### Overview of the surface energy, band gap, electron affinity and ionisation energy of films that contain silicon

The following table contains calculated surface energy, band gap, electron affinity and ionisation energy for 8 films that contain silicon. The calculations were done with PBE in GPAW 26.7.0.

```
crystal,crystal structure,film,surface energy (J/m²),band gap (eV),electron affinity (eV),ionisation energy (eV)
SiSnC2(11-20),P6_3mc,6.7 Å,1.7,0.59,4.4,5.015
CdSiAs2(110),I-42d,4.2 Å,0.4,1.02,4.3,5.359
HfSiO4(110),F-43m,5.8 Å,1.5,0.82,4.6,5.380
ZnSiN2(010),Pna2_1,12.6 Å,1.9,2.45,3.6,6.034
SiGeN2O(100),P2_1,9.7 Å,1.6,2.70,4.1,6.758
TiSiO4(110),I4_1md,6.6 Å,0.6,2.12,5.6,7.702
SnSiO4(100),I-4,5.3 Å,0.6,2.50,5.2,7.707
SiO2(010),Pna2_1,7.1 Å,1.8,3.61,4.4,8.042
```

Looking at the ionisation energies and band gaps together, a higher ionisation energy is mostly accompanied by a larger band gap. The tendency does not hold for HfSiO4(110) and CdSiAs2(110). The ionisation energy of HfSiO4(110) is higher (5.380 eV, against 5.359 eV for CdSiAs2(110)). Its band gap is smaller (0.82 eV, against 1.02 eV). I find a mean band gap of 2.35 eV for the 5 crystals that contain oxygen, and 1.35 eV for the rest. In this set, the band gap is largest for SiO2(010) and smallest for SiSnC2(11-20).